**Calculated shear modulus, density, elastic constant C12 and elastic constant C11 for crystals of space group F-43m**

We consider 17 crystals of space group F-43m. Their shear modulus, density, elastic constant C12 and elastic constant C11 were computed in UPET at the PET-OMAD-S level and are listed below. Such calculations do not settle whether these crystals can all be made. Some have only been described on paper.

| crystal | shear modulus (GPa) | density (g/cm³) | C12 (GPa) | C11 (GPa) |
|---|---|---|---|---|
| CsRbSnBr6 | 6.35 | 4.4 | 8 | 17.45 |
| NaLiSiH6 | 23.23 | 1.2 | 14 | 65.64 |
| Li2AgPb | 15.52 | 7.5 | 42 | 49.04 |
| Li2CuSn | 29.96 | 5.4 | 47 | 72.89 |
| Li2AgSn | 22.21 | 5.9 | 48 | 61.35 |
| MoTeS | 15.62 | 6.5 | 55 | 77.28 |
| Li2InAu | 19.88 | 8.1 | 56 | 69.49 |
| Li2AuSn | 24.19 | 8.2 | 58 | 73.29 |
| Al2AsP | 38.67 | 3.1 | 59 | 109.88 |
| LiMgRhSn | 42.46 | 6.6 | 79 | 117.66 |
| Li2ZnIr | 28.96 | 8.7 | 92 | 106.65 |
| LiGaInPt | 18.48 | 10.2 | 100 | 108.35 |
| GeSn5N8 | 107.34 | 7.3 | 130 | 281.11 |
| ZrAl2Ru | 34.23 | 6.5 | 141 | 159.48 |
| TiTaAlW | 42.47 | 11.4 | 158 | 184.49 |
| TiAlAgRu | 32.85 | 8.0 | 159 | 179.73 |
| TaRuW2 | 107.99 | 17.3 | 214 | 392.72 |

On the whole, the elastic constant C11 is higher where the shear modulus is higher. This is a tendency, not a law. Compare NaLiSiH6 and MoTeS. The shear modulus of NaLiSiH6 is higher, at 23.23 GPa against 15.62 GPa. Yet its elastic constant C11 is lower: 65.64 GPa against 77.28 GPa. Consider the 3 crystals that contain ruthenium. Their mean shear modulus is 58.36 GPa. The remaining crystals average 31.10 GPa. The shear modulus reaches its maximum for TaRuW2 and its minimum for CsRbSnBr6. The two values are 107.99 GPa and 6.35 GPa.